### The Fermi velocity and lattice parameter a of crystals with the hcp structure

What follows is a table of 6 crystals with the hcp structure together with their Fermi velocity and lattice parameter a. The values are not measured but calculated, using optB86b-vdW as implemented in VASP.

```
crystal  mean Fermi velocity (×10⁵ m/s)  a (Å)
Ag                                 13.3   2.89
Os                                  7.8   2.75
Pt                                  3.7   2.75
Hf                                  3.6   3.17
Zr                                  3.3   3.20
Pd                                  2.5   2.74
```

Among these crystals the lattice parameter a is largest for Zr, at 3.20 Å, and smallest for Pd, at 2.74 Å. If one sets the lattice parameter a against the Fermi velocity, no consistent pattern emerges for these crystals.